For 16 crystals of space group R3m, the mean nearest-neighbour distance, minimum direct gap and density were calculated with LDA, using VASP 6.6.1. The values are collected below. The column for mean atomic mass is taken from the formula alone.

\begin{tabular}{lrrrr}
\hline
crystal & mean nearest-neighbour distance (Å) & minimum direct gap (eV) & mean atomic mass (u) & density (g/cm³) \\
\hline
ScNbCo2Bi2 & 2.54 & 1.13 & 112.28 & 10.3 \\
W4SeS7 & 2.40 & 1.59 & 86.56 & 8.2 \\
HfSi2N4 & 1.86 & 2.40 & 41.53 & 7.0 \\
AgBiSe2 & 2.64 & 1.08 & 118.70 & 6.8 \\
BeCd3Hg3S7 & 2.41 & 0.16 & 83.75 & 6.1 \\
GaBSbAs & 2.24 & 0.82 & 69.30 & 6.1 \\
BiSbS3 & 2.72 & 0.16 & 85.38 & 6.0 \\
AlGa4N5 & 1.91 & 2.24 & 37.59 & 5.7 \\
Sc2AlGa2N5 & 2.12 & 1.27 & 32.64 & 5.6 \\
In5AsP4 & 2.53 & 0.28 & 77.29 & 5.1 \\
Si2GeN4 & 1.84 & 2.62 & 26.40 & 5.0 \\
BaSrCuBrO2 & 2.24 & 2.40 & 66.73 & 4.8 \\
KNbO3 & 2.09 & 2.51 & 36.00 & 4.7 \\
TiSi4C5 & 1.89 & 1.50 & 22.03 & 3.4 \\
Al2CS & 2.02 & 1.67 & 24.51 & 2.7 \\
ZrSi3O8 & 1.63 & 4.40 & 25.29 & 2.1 \\
\hline
\end{tabular}

In most cases a crystal whose mean atomic mass is higher than another's also has a mean nearest-neighbour distance that is larger. HfSi2N4 and Sc2AlGa2N5 go the other way. Although the mean atomic mass of HfSi2N4 is higher (41.53 u versus 32.64 u), its mean nearest-neighbour distance of 1.86 Å is smaller than the 2.12 Å found for Sc2AlGa2N5. Of the crystals in the table, BiSbS3 has the largest mean nearest-neighbour distance, 2.72 Å, and ZrSi3O8 the smallest, 1.63 Å.

Measured volumes are usually a little larger than those from LDA, so the calculated densities are a little high.